# Transverse speed of sound and Poisson's ratio of crystals that contain tantalum

The table lists the transverse speed of sound and Poisson's ratio of 11 crystals that contain tantalum. All values were calculated with MACE-MPA-0 in MACE.

```
crystal              transverse speed of sound (km/s)  Poisson's ratio
Ta3Nb3As4C2 (P-3m1)                              2.17           0.3745
TaRuW (Amm2)                                     2.19           0.3673
Ta3Ir (Pm-3n)                                    2.32           0.3655
Ta2Si3C5 (R3m)                                   2.81           0.3457
Ta5NbC3 (Cm)                                     2.88           0.3253
TaNbCoRu5 (Immm)                                 2.93           0.3255
Ta3Nb4VC6N2 (Cm)                                 2.93           0.3698
NaTiTa2O6 (Fm-3m)                                3.02           0.3534
Hf3Ta5N8 (Amm2)                                  3.32           0.2879
ZrHf6TaN8 (Fmm2)                                 3.38           0.2677
ZrTaNb2N4 (P3m1)                                 4.21           0.2773
```

No crystal in the table has a transverse speed of sound above that of ZrTaNb2N4, which is 4.21 km/s. No crystal has one below that of Ta3Nb3As4C2, which is 2.17 km/s. As a rule, a higher transverse speed of sound goes with a lower Poisson's ratio in this table. Not every pair follows the trend. For NaTiTa2O6, the transverse speed of sound is 3.02 km/s and the Poisson's ratio is 0.3534. For Ta5NbC3, they are 2.88 km/s and 0.3253. So NaTiTa2O6 has the higher transverse speed of sound but the higher Poisson's ratio.